For 13 crystals of space group R-3 that contain oxygen, the band gaps were calculated with PW91 using GPAW 26.7.0, and the results are collected in the table below. Note on method: the structures were relaxed with PBE ahead of, and independently of, the calculations reported here. Mean atomic masses are included for reference. They are fixed by the composition and do not come from the calculations.

```
crystal     band gap (eV)  mean atomic mass (u)
KTaO3                 4.5                  53.6
LiTaO3                4.4                  47.2
AlGaO3                3.8                  28.9
MgTiO3                3.6                  24.0
LuGaO3                3.5                  58.5
Li16Nb2N8O            3.5                  15.7
Li16Ta2N8O            3.4                  22.3
Li2TaSbO6             2.7                  41.3
Li16Sb2N8O            2.4                  17.9
TiSnO3                1.6                  42.9
Sc2AlFeO6             0.9                  26.9
AlFeBi2O6             0.8                  59.7
La2AlFeO6             0.4                  45.7
```

In this table the band gap and the mean atomic mass vary without any obvious connection to one another. The 3 crystals that contain iron have a mean band gap of 0.7 eV, against 3.3 eV for the rest.

With PW91, calculated band gaps tend to come out smaller than those measured.